Crystals that contain niobium, calculated densities of states near the Fermi level

This page collects calculated densities of states near the Fermi level for 16 crystals that contain niobium. The calculations used TPSS in VASP. The crystal structures were relaxed beforehand with r2SCAN. The mean atomic mass is not a calculated result. It follows from the formula.

| crystal | DOS within 0.2 eV of the Fermi level (states/eV per atom) | mean atomic mass (u) |
|---|---|---|
| NbRuO4 (Cmmm) | 0.64 | 43.0 |
| NbMo (Imm2) | 0.63 | 94.4 |
| NbCd (Pmma) | 0.79 | 102.7 |
| Nb2AsC (P6_3/mmc) | 0.35 | 68.2 |
| Sr2NbBiO6 (P4/mmm) | 0.13 | 57.3 |
| TaNb2N3 (P-3m1) | 0.44 | 68.1 |
| Hf2NbCN2 (P-3m1) | 0.30 | 81.7 |
| NbSnPb2O6 (I4/m) | 0.55 | 72.2 |
| Nb2GeAs (P6_3/mmc) | 0.55 | 83.3 |
| TiNbRu2 (P4/mmm) | 0.73 | 85.7 |
| KYNb2O6 (P4/mmm) | 0.30 | 41.0 |
| SrNb2C2 (P2/m) | 0.53 | 59.5 |
| SrNbO3 (cubic perovskite) | 0.24 | 45.7 |
| Ta5NbPtIr (Pmm2) | 0.72 | 173.1 |
| NbIr (Pmma) | 0.99 | 142.6 |
| TiNbO4 (I-4m2) | 0.52 | 34.1 |

Of all entries, NbIr has the highest density of states near the Fermi level, 0.99 states/eV per atom. Sr2NbBiO6 has the lowest one, 0.13 states/eV per atom. In this table, mean atomic mass and density of states near the Fermi level tend to rise together.

Hf2NbCN2 breaks the pattern when set beside NbRuO4. Its mean atomic mass is higher (81.7 u against 43.0 u). Its density of states near the Fermi level, however, is lower (0.30 states/eV per atom against 0.64 states/eV per atom). The mean density of states near the Fermi level is 0.30 states/eV per atom for the 3 crystals that contain strontium. It is 0.58 states/eV per atom for all other entries.